Crystals of space group C2: formation energy, volume per atom and density

Calculated values (PET-OMAD-S, UPET 0.3.1) of the formation energy, volume per atom and density are tabulated for 7 crystals of space group C2. The mean atomic mass is not a calculated result. It follows from the formula.

```
crystal        formation energy (eV/atom)  volume per atom (Å³)  mean atomic mass (u)  density (g/cm³)
TaAl2W3Mo2                          -0.13                 15.38                122.29            13.21
Ga6SbAs2P3                          -0.30                 22.20                 65.24             4.88
Zn4SiGe3As8                         -0.10                 22.30                 69.18             5.15
GaInAs2                             -0.24                 25.36                 83.60             5.47
K4Na4Si3GeAs8                       -0.36                 26.98                 50.23             3.09
AlGa2In3Sb6                         -0.09                 31.58                103.45             5.44
Al2GaIn3Sb6                         -0.09                 31.65                 99.89             5.24
```

Split by whether they contain aluminium, the crystals give mean formation energies of -0.10 eV/atom (3 crystals) and -0.25 eV/atom (the rest). Crystals with a higher formation energy mostly have a higher mean atomic mass as well. An exception is Al2GaIn3Sb6: its formation energy is higher than that of TaAl2W3Mo2 (-0.09 eV/atom against -0.13 eV/atom), yet its mean atomic mass is lower (99.89 u against 122.29 u).